Computed values of bulk modulus, mean nearest-neighbour distance and Fermi velocity for elemental crystals

For 6 elemental crystals, the bulk modulus, mean nearest-neighbour distance and Fermi velocity were calculated with PBEsol+D3(BJ), using GPAW, and are given below.

| crystal | structure | bulk modulus (GPa) | mean nearest-neighbour distance (Å) | mean Fermi velocity (×10⁵ m/s) |
|---|---|---|---|---|
| Al | fcc | 91.5 | 2.8059 | 14.80 |
| Al | P6_3/mmc | 90.4 | 2.7944 | 12.79 |
| Sb | Pm-3m | 71.3 | 3.0106 | 16.10 |
| Sn | Pm-3m | 61.3 | 2.9882 | 13.55 |
| Bi | Pm-3m | 59.9 | 3.1765 | 17.84 |
| Mg | fcc | 40.9 | 3.1190 | 11.43 |

Crystals with a higher bulk modulus mostly had a smaller mean nearest-neighbour distance. The tendency did not hold for Al (fcc) and Al (P6_3/mmc). Al (fcc) had a bulk modulus of 91.5 GPa and a mean nearest-neighbour distance of 2.8059 Å, while Al (P6_3/mmc) had 90.4 GPa and 2.7944 Å, so the higher bulk modulus came with the larger mean nearest-neighbour distance.